Results for films with (001) faces: surface energy, work function and density of states near the Fermi level

For 9 films with (001) faces, the surface energy, work function and density of states near the Fermi level were calculated with PBEsol, using GPAW, and are collected in the following table.

```
crystal        crystal structure    film  surface energy (J/m²)  work function (eV)  DOS within 0.2 eV of the Fermi level (states/eV per atom)
HfTa2C3(001)                Cmcm   6.7 Å                  1.775               3.404                                                        0.2
RhGe(001)                   Pnma  16.1 Å                  1.803               4.629                                                        0.4
CoPdSiGe(001)               P2_1  14.1 Å                  1.066               4.712                                                        0.5
Ta3Si5Ge(001)                 C2  19.8 Å                  2.606               4.294                                                        0.5
HfTa2Ge6(001)               C222  13.7 Å                  2.154               4.324                                                        0.6
CuSe2(001)                  Pa-3  12.1 Å                  0.269               5.004                                                        0.6
Co(001)                      fcc   3.5 Å                  2.913               4.757                                                        1.3
PtRu2(001)                  Immm   4.1 Å                  3.391               4.340                                                        1.7
WMo2(001)                 I4/mmm   4.7 Å                  3.792               4.158                                                        2.0
```

A tendency can be seen for the density of states near the Fermi level to be higher where the surface energy is higher. An exception is seen with RhGe(001) and CuSe2(001): RhGe(001) has the higher surface energy (1.803 J/m² against 0.269 J/m²), yet its density of states near the Fermi level (0.4 states/eV per atom) is lower than that of CuSe2(001) (0.6 states/eV per atom). A mean density of states near the Fermi level of 0.5 states/eV per atom is found for the 4 crystals that contain germanium, compared with 1.2 states/eV per atom for the rest.